# Table of effective hole mass and band gap for crystals that contain cadmium

For this exercise we computed the effective hole mass and band gap of 6 crystals that contain cadmium with SCAN+rVV10, using VASP, and collected the results in the following table.

```
crystal     structure  hole mass (mₑ)  band gap (eV)
CdAg2SiTe4      I-42m            0.16           0.49
CdSnPb2Se4        R3m            0.25           0.47
MgCd3Se2S2        R3m            0.36           1.27
CdTe         wurtzite            0.21           0.99
HfCdN2           P3m1            0.38           1.42
Cd2HgSeS2        Imm2            0.18           0.54
```

The effective hole mass ranges from 0.16 mₑ for CdAg2SiTe4 up to 0.38 mₑ for HfCdN2. If you plot the band gap against the effective hole mass, most points follow a rising trend, so a larger effective hole mass usually means a larger band gap. Not every pair follows the trend. Compare CdSnPb2Se4 and Cd2HgSeS2: the effective hole mass is 0.25 mₑ for CdSnPb2Se4 and 0.18 mₑ for Cd2HgSeS2, while the band gap is 0.47 eV and 0.54 eV, so here the band gap is smaller for the crystal whose effective hole mass is larger.